Crystals of space group I-42d compared by lattice parameter a, density and formation energy

Listed below are 8 crystals of space group I-42d, each with its lattice parameter a, density and formation energy, all calculated with SevenNet-0+D3(BJ) as implemented in SevenNet.

```
crystal   a (Å)  density (g/cm³)  formation energy (eV/atom)
Zn2SiO4  7.0615            4.562                       -2.09
Zn2GeO4  7.1513            5.144                       -1.62
GaCuSe2  5.5927            5.576                       -0.45
CdGeAs2  6.0212            5.493                       -0.05
MgGeAs2  5.9582            4.186                       -0.25
LiBS2    5.3867            2.329                       -0.93
Zn2SnO4  7.2496            6.030                       -1.49
MgSiN2   4.5918            3.167                       -1.32
```

The lattice parameter a ranges from 4.5918 Å for MgSiN2 to 7.2496 Å for Zn2SnO4. Crystals with a larger lattice parameter a tend, on the whole, to have a higher density as well.

One departure concerns Zn2SiO4 and GaCuSe2. With a lattice parameter a of 7.0615 Å, Zn2SiO4 exceeds GaCuSe2 (5.5927 Å), while its density, at 4.562 g/cm³, is lower than that of GaCuSe2, at 5.576 g/cm³. In the series Zn2SiO4 7.0615 Å, Zn2GeO4 7.1513 Å, Zn2SnO4 7.2496 Å, a single element is replaced by the next one down its group, and the lattice parameter a rises at each step.